# Results for point defects in crystals that contain oxygen: maximum atomic spin moment and gap between filled and empty levels

The maximum atomic spin moment and gap between filled and empty levels of 6 point defects in crystals that contain oxygen were computed with HSE06. Quantum ESPRESSO was used for all runs, and the table shows the results. The structures used here were relaxed with r2SCAN before these calculations were made.

```
crystal   crystal structure                               defect  max. spin moment of an atom (μB)  gap between filled and empty levels (eV)
Sr3P2O8                R-3m          P vacancy, cell of 51 atoms                              0.26                                       3.1
LiNbO3                  R3c           Pt-doped, cell of 70 atoms                              0.69                                       1.5
Li3TaO4               I-43m           Zn-doped, cell of 32 atoms                              0.20                                       1.1
Ta3NbO10                 Cm                                10% N                              0.60                                       2.6
Li2TiO3                C2/c  Li-on-Ti antisite, cell of 36 atoms                              0.61                                       1.2
LaVO4              I4_1/amd                              12.5% N                              0.58                                       2.0
```

Of all crystals in the table, Pt-doped LiNbO3 has the largest maximum atomic spin moment and Zn-doped Li3TaO4 the smallest. The data give no clear trend between the gap between filled and empty levels and the maximum atomic spin moment.